Below are Debye temperature, mean nearest-neighbour distance and formation energy for 9 crystals of space group Pnnm. All numbers come from our own MACE-MPA-0 calculations in MACE 0.3.16.

| crystal | elastic Debye temperature (K) | mean nearest-neighbour distance (Å) | formation energy (eV/atom) |
|---|---|---|---|
| LaAuO2 | 231 | 2.131 | -2.171 |
| Mg3B2S6 | 426 | 2.029 | -0.952 |
| LaAuS2 | 172 | 2.478 | -1.416 |
| LaAuSe2 | 149 | 2.606 | -1.295 |
| Mg3B2Se6 | 277 | 2.174 | -0.695 |
| Co2C | 457 | 1.889 | 0.112 |
| MgNb2S4 | 447 | 2.489 | -1.264 |
| CuAuSn2 | 175 | 2.716 | -0.108 |
| InTe | 133 | 2.875 | -0.289 |

For the Debye temperature, Co2C leads the table with 457 K, and InTe comes last with 133 K. We see a general tendency for a larger mean nearest-neighbour distance to go with a lower Debye temperature. Not every pair follows the pattern. For MgNb2S4 and LaAuO2, the mean nearest-neighbour distances are 2.489 Å and 2.131 Å, so MgNb2S4 has the larger mean nearest-neighbour distance, yet the Debye temperatures are 447 K and 231 K, and the Debye temperature of MgNb2S4 is the higher one. The mean nearest-neighbour distance hardly separates LaAuS2 (2.478 Å) from MgNb2S4 (2.489 Å). The Debye temperature does, with 172 K against 447 K.